For 12 crystals of space group Fm-3m, the band gap, maximum zone-centre phonon frequency without LO shift and formation energy were computed with SIESTA using PBE. The values are collected in the table below. Only the mean atomic mass is independent of the calculations. It is obtained from the formula of each crystal.

```
crystal    band gap (eV)  max. phonon at Γ, no LO shift (cm⁻¹)  mean atomic mass (u)  formation energy (eV/atom)
W3Mo                0.00                                216.44                161.87                     -0.0054
NbW3                0.00                                241.95                161.11                     -0.0698
Sr2MgBiO6           0.00                                670.03                 50.45                     -1.9626
Sr2FeH6             1.22                               1642.90                 26.35                     -0.5957
ZrGe2SnO6           1.46                                841.23                 45.12                     -1.5230
Mg2FeH6             1.81                               1913.16                 12.28                     -0.3492
SrTi2PbO6           1.85                                783.65                 48.65                     -2.8413
Ba2HfTiO6           2.36                                755.32                 59.70                     -3.3481
Ba2ScNbO6           2.61                                759.62                 50.85                     -3.2309
Ba2NbAlO6           2.90                                729.38                 49.05                     -3.0258
BaSrHf2O6           3.57                                819.27                 67.79                     -3.4623
Cs2SiF6             7.16                                684.14                 45.32                     -3.2142
```

The maximum zone-centre phonon frequency without LO shift ranges from 216.44 cm⁻¹ for W3Mo to 1913.16 cm⁻¹ for Mg2FeH6. Where the maximum zone-centre phonon frequency without LO shift is higher, the mean atomic mass is usually lower. Counter to this trend, the maximum zone-centre phonon frequency without LO shift of BaSrHf2O6 (819.27 cm⁻¹) is higher than that of Cs2SiF6 (684.14 cm⁻¹), and yet the mean atomic mass of BaSrHf2O6 (67.79 u) is higher than that of Cs2SiF6 (45.32 u).